### Longitudinal speed of sound, elastic constant C44 and shear modulus in a set of crystals of space group P4/mmm that contain oxygen

Here we look at 20 crystals of space group P4/mmm that contain oxygen. Their longitudinal speed of sound, elastic constant C44 and shear modulus were calculated with PBEsol in VASP and are given in the table.

| crystal | longitudinal speed of sound (km/s) | C44 (GPa) | shear modulus (GPa) |
|---|---|---|---|
| BaSrTi2O6 | 7.689 | 118.1 | 115.22 |
| Ba2ZrTiO6 | 7.075 | 101.1 | 106.27 |
| SrTi2SnO6 | 7.655 | 100.1 | 104.06 |
| K2TaNbO6 | 7.867 | 97.1 | 124.43 |
| BaCaTi2O6 | 7.907 | 89.8 | 102.74 |
| BaNaTi2O6 | 7.868 | 88.9 | 98.99 |
| BaSn2PbO6 | 5.820 | 84.9 | 89.89 |
| NaLaTi2O6 | 8.004 | 84.5 | 99.21 |
| Ba2TiPbO6 | 5.965 | 83.8 | 87.48 |
| ZrTiPb2O6 | 6.024 | 78.1 | 89.49 |
| Mg5HgO6 | 6.574 | 70.8 | 70.92 |
| Sr2NbSnO6 | 6.246 | 65.5 | 81.93 |
| NaLaHf2O6 | 6.257 | 63.2 | 88.15 |
| Y2Sc2O | 5.496 | 60.4 | 46.57 |
| NaLaZr2O6 | 7.144 | 55.7 | 77.58 |
| SrCaNb2O6 | 7.445 | 46.8 | 77.70 |
| CdFeO2 | 5.542 | 39.8 | 42.33 |
| ScAlIn2O6 | 6.431 | 37.2 | 56.51 |
| Sr2InSbO6 | 6.107 | 36.9 | 64.91 |
| BaZrSeO2 | 5.718 | 34.0 | 61.74 |

On the whole, the shear modulus goes up with the longitudinal speed of sound: where the longitudinal speed of sound is higher, the shear modulus tends to be higher too. Not every pair fits. Mg5HgO6 has a longitudinal speed of sound of 6.574 km/s and BaSn2PbO6 one of 5.820 km/s, so the longitudinal speed of sound of Mg5HgO6 is higher, but the shear modulus of Mg5HgO6 is lower: 70.92 GPa, compared with 89.89 GPa for BaSn2PbO6.